### Crystals of space group P2_1/c compared by mean nearest-neighbour distance, density and formation energy

Using SevenNet with SevenNet-0+D3(BJ), we computed the mean nearest-neighbour distance, density and formation energy of 9 crystals of space group P2_1/c. The table summarizes the results.

| crystal | mean nearest-neighbour distance (Å) | density (g/cm³) | formation energy (eV/atom) |
|---|---|---|---|
| C5Br4 | 1.62 | 3.26 | 0.0736 |
| ZnP2 | 2.23 | 3.70 | -0.2222 |
| LaAgTeS | 2.68 | 6.96 | -1.3656 |
| Sc2ZnSiO6 | 1.87 | 4.75 | -2.9242 |
| YNbO4 | 2.03 | 5.07 | -3.0697 |
| LuScAl2O6 | 1.84 | 5.56 | -3.2419 |
| BaLa2ZrO6 | 2.21 | 5.87 | -3.2521 |
| SrLa2ZrO6 | 2.19 | 5.84 | -3.3215 |
| HfO2 | 2.08 | 10.24 | -3.6658 |

On the whole, entries whose density is higher show a lower formation energy. Compare LaAgTeS and LuScAl2O6: LaAgTeS has the higher density, 6.96 g/cm³ against 5.56 g/cm³, yet its formation energy of -1.3656 eV/atom is higher than the -3.2419 eV/atom found for LuScAl2O6.

Of all entries, C5Br4 has the highest formation energy, at 0.0736 eV/atom, and HfO2 the lowest, at -3.6658 eV/atom. Mean formation energy: -3.2459 eV/atom for the 6 crystals that contain oxygen, -0.5047 eV/atom for the others.